The table lists maximum zone-centre phonon frequency without LO shift, bulk modulus and mean nearest-neighbour distance for 10 crystals of space group P-6m2. We compute all values with PBE in VASP.

| crystal | max. phonon at Γ, no LO shift (cm⁻¹) | bulk modulus (GPa) | mean nearest-neighbour distance (Å) |
|---|---|---|---|
| Sr3Se2S | 256.4 | 42.7 | 3.1000 |
| Y2MgTe4 | 237.8 | 32.9 | 2.8831 |
| NaCuHg | 149.8 | 27.7 | 2.8513 |
| Y2Te2O | 291.0 | 58.9 | 2.7354 |
| AlGaIn2Se6 | 330.6 | 56.8 | 2.6059 |
| Ni2SbAs | 269.4 | 121.7 | 2.4941 |
| AlGaIn2S6 | 417.7 | 74.2 | 2.4606 |
| Ti2NCl | 443.1 | 137.6 | 2.2709 |
| YAlN2 | 631.9 | 143.2 | 2.1676 |
| ScAlBi2O6 | 772.5 | 143.8 | 2.0650 |

The bulk modulus and the mean nearest-neighbour distance tend to move in opposite directions: a higher bulk modulus usually comes with a smaller mean nearest-neighbour distance. Sr3Se2S and NaCuHg do not fit the tendency. With the higher bulk modulus (42.7 GPa against 27.7 GPa), Sr3Se2S still has the larger mean nearest-neighbour distance (3.1000 Å against 2.8513 Å).